The table below lists the formation energy, volume per atom and bulk modulus of 12 crystals of space group Pmm2, as calculated with SevenNet-0 in SevenNet. Unlike the other columns, the mean atomic mass was not calculated but derived from the formula.

```
crystal,formation energy (eV/atom),volume per atom (Å³),mean atomic mass (u),bulk modulus (GPa)
FeCoNi2,-0.018,11.04,58,148.5
MnFeCo2Ni4,-0.012,11.20,58,163.9
TaNbCN,-0.594,11.44,75,282.7
CoNi2Pt,-0.027,12.16,93,226.4
NiCu5AgPt,0.001,12.92,85,152.3
BaSrHfTiO6,-3.278,13.77,55,135.4
BaHf2SnO6,-2.991,14.76,71,131.1
BaSrZr2O6,-3.248,15.13,50,143.7
Mg3Cd3SeS5,-0.920,19.95,54,69.0
MgHf2Ti,0.120,21.00,107,86.8
MgHf2Nb,0.198,21.04,119,90.8
GeSn2Pb,0.128,35.39,129,34.5
```

Crystals with a larger volume per atom mostly have a lower bulk modulus. An exception is found in CoNi2Pt and FeCoNi2: CoNi2Pt has the larger volume per atom of the two (12.16 Å³ against 11.04 Å³), yet its bulk modulus is higher than that of FeCoNi2 (226.4 GPa against 148.5 GPa). The 3 crystals that contain magnesium have a mean bulk modulus of 82.2 GPa, the others one of 157.6 GPa.